None of the numbers below were measured. The maximum atomic spin moments of these 10 crystals that contain hafnium were calculated with r2SCAN in VASP. The structures themselves were not relaxed in these calculations. That step had been done earlier with LDA. The mean atomic mass is simply worked out from the formula, not calculated like the other properties.

```
crystal           max. spin moment of an atom (μB)  mean atomic mass (u)
Hf2TiNbO8 (Cmm2)                              0.48                 52.15
Hf2TiVO8 (Pmmm)                               1.01                 48.65
HfVO4 (Pmc2_1)                                1.06                 48.90
HfTiVO6 (P3m1)                                1.09                 41.48
HfTa2Fe (P4/mmm)                              1.44                149.06
HfTaV2S8 (P2/m)                               1.44                 59.82
HfV2WO8 (Cmmm)                                1.59                 49.35
Hf2NbVO8 (Cmm2)                               1.74                 52.40
HfTiFe2O6 (R3)                                2.00                 43.40
HfTiMn2O6 (R3)                                4.37                 43.22
```

In this table, mean atomic mass and maximum atomic spin moment show no clear connection. HfTiMn2O6 has the largest maximum atomic spin moment in the table, at 4.37 μB, and Hf2TiNbO8 the smallest, at 0.48 μB.